## Results for films that contain sodium: band gap, electron affinity and ionisation energy

For 19 films that contain sodium, the table shows band gap, electron affinity and ionisation energy. These are results of HSE06@PBE calculations run in GPAW. The structures had been relaxed beforehand with PBEsol.

| crystal | crystal structure | film | band gap (eV) | electron affinity (eV) | ionisation energy (eV) |
|---|---|---|---|---|---|
| KNa3O2(111) | – | 13 Å, K at the surface | 1.812 | 1.12 | 2.93 |
| K2Na4S3(111) | – | 11 Å, K at the surface | 2.234 | 0.84 | 3.07 |
| KNaPtC2(11-20) | – | 10 Å, Na at the surface | 1.159 | 2.69 | 3.84 |
| Na2O(111) | antifluorite | 9.6 Å | 2.993 | 1.35 | 4.34 |
| NaLiAsPN4(100) | I-4 | 12.4 Å | 2.255 | 3.07 | 5.32 |
| NaBiSeS(11-20) | R3m | 4.1 Å | 2.917 | 2.45 | 5.37 |
| Na3LiO2(111) | – | 13 Å, Li at the surface | 3.639 | 1.89 | 5.52 |
| NaBiSe2(11-20) | R3m | 7.4 Å | 2.159 | 3.43 | 5.59 |
| NaTlF2(11-20) | R-3m | 5.2 Å | 3.648 | 2.17 | 5.82 |
| Na4Ag2S3(111) | – | 11 Å, Ag at the surface | 1.813 | 4.30 | 6.11 |
| NaAgCl2(110) | P4/mmm | 11.0 Å | 3.005 | 3.20 | 6.21 |
| NaInTeSe(100) | C2/m | 4.0 Å | 2.935 | 3.33 | 6.27 |
| NaN3(100) | C2/m | 14.8 Å | 5.412 | 0.88 | 6.29 |
| Na2LiN3O6(010) | Imm2 | 15.4 Å | 4.124 | 2.19 | 6.32 |
| Na3PSeS3(001) | – | 14 Å, Se at the surface | 3.234 | 3.20 | 6.44 |
| Na3PS4(001) | – | 14 Å, S at the surface | 3.563 | 2.90 | 6.46 |
| Na4SnS4(001) | P-42_1c | 13.9 Å | 3.110 | 3.55 | 6.66 |
| NaBr(110) | rock salt | 12.6 Å | 4.805 | 2.03 | 6.83 |
| KNaF2(11-20) | R-3m | 8.7 Å | 6.757 | 0.87 | 7.63 |

The smallest band gap is that of KNaPtC2(11-20), 1.159 eV. The largest is that of KNaF2(11-20), 6.757 eV. The band gap and the ionisation energy broadly rise together in this table. Na2O(111) and Na4Ag2S3(111) are an exception. The band gap of Na2O(111), 2.993 eV, exceeds that of Na4Ag2S3(111), 1.813 eV, yet the ionisation energy of Na2O(111) is lower: 4.34 eV against 6.11 eV. KNa3O2(111) and Na4Ag2S3(111) have nearly the same band gap (1.812 eV and 1.813 eV) but clearly different ionisation energy: 2.93 eV against 6.11 eV.